Films that contain tin with their calculated density of states near the Fermi level and work function

The table lists the density of states near the Fermi level and work function of 6 films that contain tin. All values were calculated with r2SCAN in VASP 6.6.1. The structures were relaxed with a different method, LDA, before these calculations.

```
crystal,crystal structure,film,DOS within 0.2 eV of the Fermi level (states/eV per atom),work function (eV)
NiSnSb2(11-20),R3m,8.3 Å,0.467,4.547
RhSn(001),P2_13,5.1 Å,0.493,4.413
Sc2Ni2Sn(100),P4/mbm,7.0 Å,0.664,3.481
Si2Sn(110),I4_1/amd,5.2 Å,0.531,4.346
CuSn(10-10),NiAs type,10.6 Å,0.430,4.472
Ni3Sn2Sb2(110),C2/m,11.3 Å,0.324,4.469
```

Crystals with a larger work function tend to have a lower density of states near the Fermi level. Not every crystal fits. NiSnSb2(11-20) has the larger work function (4.547 eV, against 4.469 eV for Ni3Sn2Sb2(110)) but the higher density of states near the Fermi level (0.467 states/eV per atom, against 0.324 states/eV per atom). Among these crystals, NiSnSb2(11-20) has the largest work function (4.547 eV) and Sc2Ni2Sn(100) the smallest work function (3.481 eV).